### Table: formation energy, density of states near the Fermi level and bulk modulus for crystals that contain germanium

The table below lists the formation energy, density of states near the Fermi level and bulk modulus of 9 crystals that contain germanium, all calculated with PBE in GPAW 26.7.0.

```
crystal             formation energy (eV/atom)  DOS within 0.2 eV of the Fermi level (states/eV per atom)  bulk modulus (GPa)
Ge3C (P-4m2)                            0.5337                                                       0.11               92.20
SiGe4Pb3 (P-43m)                        0.2283                                                       0.15               42.03
WSiGe (I4mm)                           -0.1066                                                       0.18              195.73
GePb3 (P-4m2)                           0.2529                                                       0.30               30.31
VW2Si4Ge2 (Fmmm)                       -0.2391                                                       0.35              189.91
VWSi2Ge2 (Cmmm)                        -0.1948                                                       0.35              174.70
Ta4GeC3 (P-43m)                         0.1085                                                       0.37              170.43
NaGe2 (CdI2 type)                      -0.0308                                                       0.47               30.67
Rh3Ge (Cu3Au type)                     -0.1968                                                       1.24              214.18
```

In terms of bulk modulus, GePb3 sits at the low end with 30.31 GPa and Rh3Ge at the high end with 214.18 GPa. On the whole, the formation energy and the bulk modulus move in opposite directions: a higher formation energy tends to come with a lower bulk modulus. Ge3C and NaGe2 do not follow this. The formation energy of Ge3C is higher (0.5337 eV/atom versus -0.0308 eV/atom), but its bulk modulus of 92.20 GPa is higher than the 30.67 GPa of NaGe2.